Results for films that contain sulfur: band gap and surface energy

Using the unnamed code with PBE, we computed band gap and surface energy for 6 films that contain sulfur. The values follow.

| crystal | crystal structure | film | band gap (eV) | surface energy (J/m²) |
|---|---|---|---|---|
| Ag4GeCS6(010) | Cm | 5.9 Å | 0.83 | 0.1 |
| Cd2Hg2SeS3(11-20) | P3m1 | 6.4 Å | 1.57 | 0.2 |
| Mg2Zn3SnSe3S3(10-10) | P31m | 6.0 Å | 1.37 | 0.3 |
| Pb6Te2SeS3(110) | P2/m | 11.5 Å | 0.53 | 0.3 |
| SnPbTeS(11-20) | R3m | 6.6 Å | 0.47 | 0.3 |
| Zr3Te2S(10-10) | R32 | 3.7 Å | 0.00 | 0.8 |

Where the band gap is larger, the surface energy is usually lower. One case against the tendency is Cd2Hg2SeS3(11-20) versus Ag4GeCS6(010): band gap 1.57 eV against 0.83 eV, but surface energy 0.2 J/m² against 0.1 J/m², so the surface energy of Cd2Hg2SeS3(11-20) is higher.

Averaged over the 3 crystals that contain tellurium, the surface energy is 0.5 J/m². For the rest it is 0.2 J/m². The surface energy spans from 0.1 J/m² for Ag4GeCS6(010) to 0.8 J/m² for Zr3Te2S(10-10).